The table below collects the minimum direct gap, surface energy and mean nearest-neighbour distance of 8 films with (110) faces, all of them calculated with r2SCAN+D3(BJ)-ATM in the unnamed code.

| crystal | crystal structure | film | minimum direct gap (eV) | surface energy (J/m²) | mean nearest-neighbour distance (Å) |
|---|---|---|---|---|---|
| SnO2(110) | Pbcn | 11.0 Å | 1.8 | 1.65 | 2.013 |
| ThSiO4(110) | I4_1/amd | 7.6 Å | 4.6 | 1.38 | 1.753 |
| Mg3Zn2O5(110) | I4/mmm | 4.2 Å | 3.2 | 1.14 | 2.096 |
| CdGeAs2(110) | I-42d | 8.4 Å | 1.0 | 0.68 | 2.455 |
| InAgSe2(110) | I-42d | 10.7 Å | 1.3 | 0.44 | 2.570 |
| ThCl4(110) | I4_1/amd | 17.9 Å | 4.1 | 0.39 | 2.702 |
| Rb2Se(110) | antifluorite | 5.7 Å | 2.1 | 0.27 | 3.347 |
| Cs2PtBr6(110) | Fm-3m | 3.8 Å | 2.1 | 0.19 | 2.738 |

No clear connection between the minimum direct gap and the mean nearest-neighbour distance can be made out in this table. Of the crystals listed, ThSiO4(110) has the largest minimum direct gap, 4.6 eV, and CdGeAs2(110) the smallest, at 1.0 eV.